### Elastic constant C12 and longitudinal speed of sound for a set of crystals of space group R3m

Calculations with PET-MAD-S 1.6 in UPET 0.3.1 provided the elastic constant C12 and longitudinal speed of sound of 10 crystals of space group R3m, which are summarized in the table below.

```
crystal	C12 (GPa)	longitudinal speed of sound (km/s)
Al2GaIn2N5	108	7.14
TiSi4C5	106	10.61
AlGa4As3N2	63	5.53
Mg3Pb5SeS7	39	4.10
Si7C3	42	9.13
NbAlC	100	6.95
MgPb3Te2Se2	30	3.11
GaInBiAs	31	3.56
AlCuSeS	59	4.86
ZnCdTe2	28	3.42
```

When the crystals are compared pairwise, the one with the higher longitudinal speed of sound mostly has the higher elastic constant C12 too. Against this trend, Si7C3 has a higher longitudinal speed of sound than AlGa4As3N2 (9.13 km/s versus 5.53 km/s), and still the elastic constant C12 of Si7C3 is lower: 42 GPa against 63 GPa. The highest elastic constant C12 in the table belongs to Al2GaIn2N5, at 108 GPa, and the lowest to ZnCdTe2, at 28 GPa. Crystals that contain aluminium, of which there are 4, show a mean elastic constant C12 of 82 GPa, while the other crystals average 46 GPa.